Point defects in crystals that contain tin: calculated maximum gap near the Fermi level and outward shift of the neighbours

The following table gives calculated values of maximum gap near the Fermi level and outward shift of the neighbours for 6 point defects in crystals that contain tin. The calculations were carried out in the unnamed code at the r2SCAN+rVV10 level.

| crystal | crystal structure | defect | max. gap near the Fermi level (eV) | mean outward shift of neighbours (Å) |
|---|---|---|---|---|
| ZrHf2Si4SnO16 | Immm | Hf-on-Si antisite (site 2 of 2), cell of 24 atoms | 3.11 | 0.20 |
| Ge4SnTe4Se | R3m | Sn-on-Ge antisite (site 1 of 4), cell of 30 atoms | 0.62 | 0.08 |
| SnPbTeS | R3m | Te vacancy, cell of 27 atoms | 0.51 | -0.20 |
| Ti2SnPb3O9 | Cm | Pb vacancy (3-fold site), cell of 44 atoms | 2.04 | 0.13 |
| Si3Ge5Sn2 | Imm2 | Ge-on-Si antisite (site 1 of 2), cell of 30 atoms | 0.43 | 0.04 |
| Ca3SnO | Pm-3m | Sn vacancy, cell of 34 atoms | 0.64 | 0.05 |

As a rule, though not without exceptions, the crystals with a larger outward shift of the neighbours are also those with a larger maximum gap near the Fermi level. Not all crystals follow the trend, as the Sn-on-Ge antisite in Ge4SnTe4Se and the Sn vacancy in Ca3SnO show. The outward shift of the neighbours is larger for the Sn-on-Ge antisite in Ge4SnTe4Se (0.08 Å versus 0.05 Å), but the maximum gap near the Fermi level of the Sn-on-Ge antisite in Ge4SnTe4Se, 0.62 eV, is smaller than that of the Sn vacancy in Ca3SnO, 0.64 eV. Of all the crystals listed, the Hf-on-Si antisite in ZrHf2Si4SnO16 shows the largest maximum gap near the Fermi level (3.11 eV) and the Ge-on-Si antisite in Si3Ge5Sn2 the smallest (0.43 eV). For the 3 crystals that contain oxygen, the mean maximum gap near the Fermi level is 1.93 eV, and for all other crystals in the table it is 0.52 eV.